Crystals of space group Fddd: density and mean nearest-neighbour distance

We calculated the density and mean nearest-neighbour distance of 6 crystals of space group Fddd. The method was SevenNet-l3i5, and the program was SevenNet 0.13.0. Unlike the other columns, the mean atomic mass is not computed. It is fixed by the composition.

| crystal | mean atomic mass (u) | density (g/cm³) | mean nearest-neighbour distance (Å) |
|---|---|---|---|
| Co2B | 42.89 | 8.2 | 2.1117 |
| HfSi2 | 78.22 | 8.1 | 2.6672 |
| Cr2SiO4 | 28.01 | 4.0 | 1.7618 |
| TiSi2 | 34.68 | 4.1 | 2.5402 |
| MgNi2O4 | 29.38 | 4.7 | 1.9209 |
| SiO2 | 20.03 | 2.4 | 1.6221 |

In this table, mean atomic mass and mean nearest-neighbour distance mostly rise together. A few crystals may depart from this. Compare Co2B with TiSi2. The mean atomic mass is 42.89 u for Co2B and 34.68 u for TiSi2. The mean nearest-neighbour distance, however, is 2.1117 Å for Co2B and 2.5402 Å for TiSi2, so that of Co2B is smaller. Of all crystals listed, HfSi2 has the largest mean nearest-neighbour distance (2.6672 Å). SiO2 has the smallest mean nearest-neighbour distance (1.6221 Å).